## Density of states near the Fermi level and maximum atomic spin moment of point defects in crystals that contain oxygen

Here are 12 point defects in crystals that contain oxygen with their density of states near the Fermi level and maximum atomic spin moment, all calculated with r2SCAN in the unnamed plane-wave code. Before these calculations, PBEsol serves to relax the crystal structures.

```
crystal     crystal structure                                      defect  DOS within 0.4 eV of the Fermi level (states/eV per atom)  max. spin moment of an atom (μB)
KLaTaFeO6                P4mm                                     8.33% N                                                      0.111                              3.45
MnCuO2                   C2/m                  Mg-doped, cell of 36 atoms                                                      0.154                              3.32
NaNiO2                   C2/m            H interstitial, cell of 37 atoms                                                      0.173                              1.04
ZnCoO2                  P-4m2            O interstitial, cell of 33 atoms                                                      0.209                              2.31
Sr2NbRuO6                I4/m   O vacancy (4-fold site), cell of 29 atoms                                                      0.230                              0.97
NbVO4                  P2_1/c                Nb vacancy, cell of 35 atoms                                                      0.236                              1.26
Sr2HfRuO6                I4/m                  Pb-doped, cell of 30 atoms                                                      0.237                              1.13
Ba2RuSnO6              P4/mmm                  Cr-doped, cell of 40 atoms                                                      0.267                              2.12
Al2Co3GeO8               Imm2  Co vacancy (4-fold site), cell of 27 atoms                                                      0.276                              2.58
TaVO4                    Cmmm                                      25% Cl                                                      0.315                              1.94
LiCo2O4                  Imma                  Cu-doped, cell of 28 atoms                                                      0.358                              2.71
VBrO                        –                             12.5% Cl, sheet                                                      0.403                              1.64
```

The density of states near the Fermi level ranges from 0.111 states/eV per atom for KLaTaFeO6 with 8.33% N up to 0.403 states/eV per atom for VBrO with 12.5% Cl. Sorting by maximum atomic spin moment does not bring the density of states near the Fermi level into any clear order in this set. Averaged over the crystals that contain vanadium, 3 in all, the density of states near the Fermi level is 0.318 states/eV per atom. For the rest it is 0.224 states/eV per atom.